**Volume per atom, minimum optical phonon frequency and maximum zone-centre phonon frequency without LO shift for a set of crystals that contain silicon**

The following table gives calculated values for 7 crystals that contain silicon: the volume per atom, minimum optical phonon frequency and maximum zone-centre phonon frequency without LO shift, obtained with r2SCAN in VASP 6.6.1.

| crystal | structure | volume per atom (Å³) | min. optical phonon at Γ (cm⁻¹) | max. phonon at Γ, no LO shift (cm⁻¹) |
|---|---|---|---|---|
| Si2CO6 | C2 | 10.3 | 135.7 | 1194.64 |
| Si3N4 | I-43d | 9.5 | 291.8 | 944.76 |
| TiSi2 | Cmcm | 14.2 | 199.0 | 475.67 |
| TaPtSi | Pnma | 15.1 | 44.6 | 430.45 |
| LuNi2Si2 | I4/mmm | 14.3 | 135.3 | 424.64 |
| SiGe2 | P3m1 | 21.9 | 71.5 | 408.07 |
| Co3PtSi4 | R3 | 11.5 | 119.3 | 407.44 |

With 21.9 Å³, the volume per atom of SiGe2 is the largest in the table. The volume per atom of Si3N4, 9.5 Å³, is the smallest. As a tendency, a larger volume per atom goes with a lower minimum optical phonon frequency. A few crystals may depart from it. An exception can be seen in TiSi2 and Si2CO6. With a volume per atom of 14.2 Å³ against 10.3 Å³, TiSi2 has the larger volume per atom, and still its minimum optical phonon frequency is higher: 199.0 cm⁻¹ against 135.7 cm⁻¹ for Si2CO6.